**The ionisation energy and band gap of films that contain zinc**

For 10 films that contain zinc, the ionisation energy and band gap given below were calculated with HSE06@PBE using GPAW. Before these calculations, the structures had been relaxed using PBE.

```
crystal           crystal structure                    film  ionisation energy (eV)  band gap (eV)
ZnBeO2(110)                   I-42d                   4.6 Å                   7.651          4.392
ZnBe3O4(010)                   Amm2                  17.0 Å                   7.906          4.179
MgZn3O4(11-20)                 P3m1                   4.9 Å                   7.336          3.570
ZnS(10-10)                        –  10 Å, S at the surface                   6.836          3.349
Zn2SeS(11-20)                  P3m1                   7.9 Å                   6.740          3.320
Zn3SO2(100)                    Imm2                   5.2 Å                   7.198          3.290
ZnO(11-20)                 wurtzite                   4.9 Å                   7.513          3.249
CdZnS2(11-20)                  P3m1                   8.0 Å                   6.882          3.071
MgZnCdTe3(11-20)               P3m1                   4.5 Å                   6.066          3.044
ZnSe(110)               zinc blende                   8.1 Å                   6.424          2.755
```

The ionisation energy and the band gap tend to rise together in this table. One departure from the trend concerns ZnO(11-20) and ZnS(10-10). The ionisation energy is 7.513 eV for ZnO(11-20) and 6.836 eV for ZnS(10-10), while the band gap is 3.249 eV and 3.349 eV respectively, so the band gap of ZnO(11-20) is smaller. Among the crystals listed, ZnBe3O4(010) has the highest ionisation energy, at 7.906 eV, and MgZnCdTe3(11-20) the lowest ionisation energy, at 6.066 eV. Averaged over the 5 crystals that contain oxygen, the ionisation energy is 7.521 eV, compared with 6.590 eV for the remaining entries.